**Overview of maximum atomic spin moment, maximum gap near the Fermi level and distance to the site's neighbours in point defects in crystals that contain titanium**

This table collects 7 point defects in crystals that contain titanium. Their maximum atomic spin moment, maximum gap near the Fermi level and distance to the site's neighbours were calculated with VASP at the PBEsol level.

```
crystal    crystal structure                      defect  max. spin moment of an atom (μB)  max. gap near the Fermi level (eV)  mean distance to neighbours (Å)
TiSiC2                  P3m1  As-doped, cell of 36 atoms                              0.10                                0.92                            2.437
Sr2TiO4               I4/mmm  Bi-doped, cell of 35 atoms                              0.21                                1.54                            2.154
Ba2TiSnO6              Fm-3m                     4.17% P                              0.31                                1.35                            2.289
CdTiO3                   R-3                     16.7% N                              0.47                                2.05                            1.980
BaTi2PbO6               Pmm2                     8.33% N                              0.48                                0.95                            2.014
Mg3Ti2O7              Cmc2_1                     12.5% V                              0.87                                1.93                            1.931
BaSrTi2O6                R3m  Fe-doped, cell of 30 atoms                              1.66                                0.67                            1.908
```

The largest maximum gap near the Fermi level in this set belongs to CdTiO3 with 16.7% N (2.05 eV). The smallest belongs to Fe-doped BaSrTi2O6 (0.67 eV). If you compare distance to the site's neighbours with maximum gap near the Fermi level row by row, no consistent trend shows up. Averaged over the 3 crystals that contain barium, the maximum gap near the Fermi level is 0.99 eV. For the remaining crystals it is 1.61 eV.